**Computed values of band gap on the k-point mesh and net spin moment per atom for crystals that contain manganese**

The following values of band gap on the k-point mesh and net spin moment per atom were obtained from PBE+U calculations in VASP for 18 crystals that contain manganese. Zero stands for any gap under 0.1 eV.

```
crystal              gap on the k-point mesh (eV)  net moment per atom (μB)
Na14MnCoO9 (P3)                              0.96                     0.320
BaY2Mn2O7 (I4/mmm)                           0.00                     0.667
KMn4Cr3O12 (Im-3)                            0.00                     1.150
Ba4ZrMn3O12 (R-3m)                           1.89                     0.150
Li3Mn4CoO8 (C2/m)                            0.00                     0.250
Mn2Ge4Pb3O14 (P321)                          0.78                     0.348
K2Mn2Sb2O7 (P-3m1)                           0.00                     0.615
Na2MnSiO5 (P4/nmm)                           1.09                     0.000
NaMnSn3O8 (Cm)                               0.18                     0.308
Ca2MnP2O9 (C2/c)                             0.49                     0.214
Mn4O3F5 (Imm2)                               0.00                     1.417
Mn4FeNiO8 (P1)                               0.21                     0.714
NaLi3Mn2F12 (P-3)                            3.15                     0.333
MnIr3O4F6 (Fm-3m)                            0.17                     0.357
Mn4CrSbO8 (C2)                               0.55                     0.000
LiMn5F12 (Cmmm)                              0.00                     1.333
Mn6O11F (Amm2)                               0.00                     1.056
SrMn7O12 (Im-3)                              0.00                     1.350
```

For the 4 crystals that contain sodium, the band gap on the k-point mesh averages 1.34 eV. The other crystals average 0.29 eV. Crystals with a larger band gap on the k-point mesh tend to have a smaller net spin moment per atom. One exception concerns Mn4FeNiO8 and Li3Mn4CoO8. The band gap on the k-point mesh is larger for Mn4FeNiO8 (0.21 eV) than for Li3Mn4CoO8 (0.00 eV), while the net spin moment per atom of Mn4FeNiO8, at 0.714 μB, is larger than that of Li3Mn4CoO8, at 0.250 μB. The tendency is also not followed by NaLi3Mn2F12 relative to Mn4CrSbO8. At 3.15 eV, the band gap on the k-point mesh of NaLi3Mn2F12 is larger than that of Mn4CrSbO8 (0.55 eV), whereas the net spin moment per atom of NaLi3Mn2F12, at 0.333 μB, is larger than that of Mn4CrSbO8, at 0.000 μB.

Whether all of these crystals can actually be made is not settled by calculations of this kind, and some exist only on paper.